This table gives the band gap and effective hole mass of 7 crystals of 5 elements. The values are results of calculations with GLLB-SC in GPAW. Before these calculations, all structures were relaxed with rev-vdW-DF2. One column differs in kind. The mean atomic mass follows from the formula and is not a calculated result.

| crystal | band gap (eV) | hole mass (mₑ) | mean atomic mass (u) |
|---|---|---|---|
| ZrHfSn2Se4S4 (P3m1) | 1.25 | 0.66 | 79.27 |
| Ge4Sn4Te2Se5S (Pm) | 0.93 | 0.35 | 90.47 |
| Ge3PbTeSe2S (Pm) | 0.40 | 0.49 | 92.84 |
| W3MoTe2SeS5 (Pm) | 1.41 | 1.00 | 95.16 |
| Ge3PbTe2SeS (Pm) | 0.66 | 0.50 | 98.92 |
| WMoTe2SeS (P3m1) | 0.84 | 1.06 | 107.67 |
| W2Mo2Te6SeS (Pm) | 1.01 | 2.90 | 119.68 |

At the top of the range lies W2Mo2Te6SeS, with an effective hole mass of 2.90 mₑ. At the bottom lies Ge4Sn4Te2Se5S, with 0.35 mₑ. The mean atomic mass and the effective hole mass tend to rise together. Where the mean atomic mass is higher, the effective hole mass is mostly larger too. Ge3PbTeSe2S is an exception. Its mean atomic mass is higher than that of ZrHfSn2Se4S4 (92.84 u against 79.27 u). Yet its effective hole mass, 0.49 mₑ, is smaller than that of ZrHfSn2Se4S4, 0.66 mₑ. The mean effective hole mass is 1.65 mₑ among the 3 crystals that contain molybdenum. It is 0.50 mₑ among all other entries.